The table holds 7 crystals that contain zirconium. It lists their minimum direct gap, effective hole mass, effective electron mass and mean nearest-neighbour distance. GPAW 26.7.0 was used to compute these with PBE+D3(BJ).

```
crystal      structure  minimum direct gap (eV)  hole mass (mₑ)  electron mass (mₑ)  mean nearest-neighbour distance (Å)
ZrSnN2Cl2         C2/m                     1.63            1.62               0.674                                 2.31
ZrHfSnS6          P3m1                     1.51            0.70               0.545                                 2.56
ZrHf2S6          P-3m1                     1.43            0.64               0.605                                 2.55
ZrHf2SeS5         P3m1                     1.01            0.31               0.619                                 2.56
Zr2Hf2SnS10      P-3m1                     1.45            0.71               0.592                                 2.55
ZrSnSe2S2        P-3m1                     0.81            0.54               0.460                                 2.63
Zr3SeS5           P3m1                     1.00            0.30               0.558                                 2.57
```

Crystals with a larger minimum direct gap mostly have a smaller mean nearest-neighbour distance. This is a tendency, not a strict rule. An exception: ZrHfSnS6 has a minimum direct gap of 1.51 eV, above the 1.43 eV of ZrHf2S6. Its mean nearest-neighbour distance, 2.56 Å, is larger than the 2.55 Å of ZrHf2S6. ZrSnSe2S2 has the largest mean nearest-neighbour distance in the table, at 2.63 Å. ZrSnN2Cl2 has the smallest, at 2.31 Å.